# Computed values of volume per atom, density and product of resistivity and mean free path for crystals of the CsCl type

My calculations with PBEsol in GPAW gave the volume per atom, density and product of resistivity and mean free path of the 11 crystals of the CsCl type shown in the table.

```
crystal  volume per atom (Å³)  density (g/cm³)  resistivity × mean free path (×10⁻¹⁶ Ω m²)
RbNa                    58.57            1.538                                      28.728
SrTl                    32.44            7.473                                      13.691
BaZn                    31.94            5.269                                      13.062
CaTl                    27.82            7.295                                      11.658
RbW                     23.82            9.385                                       8.244
MgTl                    23.43            8.103                                       8.481
MgAg                    17.68            6.208                                       9.123
ScPt                    17.36           11.479                                       7.203
MgAu                    17.33           10.598                                       8.789
ReW                     15.16           20.273                                       4.854
NiRu                    11.94           11.111                                       4.655
```

At the top of the range for product of resistivity and mean free path is RbNa with 28.728 ×10⁻¹⁶ Ω m², and at the bottom is NiRu with 4.655 ×10⁻¹⁶ Ω m². There is a rough trend in the table. The crystals with a larger volume per atom usually also have a larger product of resistivity and mean free path. I noticed at least one case that does not fit. With 23.82 Å³, the volume per atom of RbW is larger than the 17.68 Å³ of MgAg, but the product of resistivity and mean free path of RbW is smaller, at 8.244 ×10⁻¹⁶ Ω m² against 9.123 ×10⁻¹⁶ Ω m². I also looked at the series MgTl 8.481 ×10⁻¹⁶ Ω m², CaTl 11.658 ×10⁻¹⁶ Ω m², SrTl 13.691 ×10⁻¹⁶ Ω m². Here a single element is replaced by the next one down its group, and each replacement raises the product of resistivity and mean free path.